### Mean nearest-neighbour distance and density of crystals of four elements

Using PET-OMat-S in UPET 0.3.1, we obtained the mean nearest-neighbour distance and density of 8 crystals of four elements. The table shows them. The mean atomic mass comes from the chemical formula, not from the calculations.

```
crystal           mean atomic mass (u)  mean nearest-neighbour distance (Å)  density (g/cm³)
Ti2Pt2SiGe (R3m)                    98                                 2.55              9.3
MnAlInCu (P4mm)                     65                                 2.65              7.1
ScTa2AlO8 (P2)                      47                                 1.94              7.0
SrBiSbO6 (P312)                     57                                 2.10              6.0
Ag6TeSCl2 (C2)                      88                                 2.58              5.9
In4BiSbP2 (Pmm2)                   106                                 2.70              5.5
AlInBN3 (P3m1)                      32                                 1.77              5.0
MgZn2HgS4 (P3m1)                    60                                 2.40              4.5
```

Mean nearest-neighbour distance and mean atomic mass mostly rise together. A larger mean nearest-neighbour distance usually comes with a higher mean atomic mass. MnAlInCu and Ti2Pt2SiGe go against this trend. The mean nearest-neighbour distance of MnAlInCu is larger (2.65 Å against 2.55 Å). Yet its mean atomic mass is lower: 65 u against 98 u. In4BiSbP2 has the largest mean nearest-neighbour distance, 2.70 Å. AlInBN3 has the smallest mean nearest-neighbour distance, 1.77 Å.